# Computed values of elastic constant C11 and density of states near the Fermi level for crystals of three elements

In the table that follows, 10 crystals of three elements are listed together with their elastic constant C11 and density of states near the Fermi level, as calculated with PBEsol in VASP 6.6.1.

| crystal | C11 (GPa) | DOS within 0.2 eV of the Fermi level (states/eV per atom) |
|---|---|---|
| LuSc3N (Pm-3m) | 105 | 1.563 |
| ScGaAg2 (Heusler) | 110 | 0.364 |
| ScAlAg2 (Heusler) | 124 | 0.390 |
| LiZn2Rh (Heusler) | 135 | 0.311 |
| MnPtP (half-Heusler) | 156 | 0.331 |
| MnCoSb (half-Heusler) | 224 | 0.531 |
| VWSi4 (P4/mmm) | 347 | 0.312 |
| TiTa2Si2 (P4/mbm) | 381 | 0.289 |
| Ta2WN3 (P-62m) | 494 | 0.492 |
| Cr3AlN (Pm-3m) | 498 | 1.074 |

Of all entries, the elastic constant C11 of Cr3AlN is the highest, with 498 GPa. The elastic constant C11 of LuSc3N is the lowest, with 105 GPa. For these crystals, knowledge of the density of states near the Fermi level gives no clear indication of the elastic constant C11. Although LiZn2Rh and VWSi4 hardly differ in the density of states near the Fermi level, at 0.311 states/eV per atom and 0.312 states/eV per atom, a clear difference is seen in the elastic constant C11, at 135 GPa and 347 GPa.